For 7 crystals of two elements, the table lists Poisson's ratio, elastic constant C12 and elastic constant C44 as calculated at the r2SCAN level in VASP.

| crystal | Poisson's ratio | C12 (GPa) | C44 (GPa) |
|---|---|---|---|
| KB6 (Pm-3m) | 0.1841 | 31.5 | 87.0 |
| Si7Sn (P-43m) | 0.2193 | 56.4 | 71.9 |
| YAl (CsCl type) | 0.2526 | 55.9 | 71.4 |
| ThC (rock salt) | 0.2632 | 93.8 | 85.9 |
| MnSi (CsCl type) | 0.2851 | 189.7 | 151.7 |
| OsO3 (ReO3 type) | 0.2859 | 70.0 | 69.9 |
| MgO (wurtzite) | 0.3307 | 109.9 | 65.9 |

On the whole, the elastic constant C12 rises with the Poisson's ratio, though not for every pair. The tendency does not hold for YAl and Si7Sn. Although YAl has the higher Poisson's ratio, 0.2526 compared with 0.2193, its elastic constant C12 of 55.9 GPa is lower than the 56.4 GPa of Si7Sn. The elastic constant C12 ranges from 31.5 GPa for KB6 to 189.7 GPa for MnSi.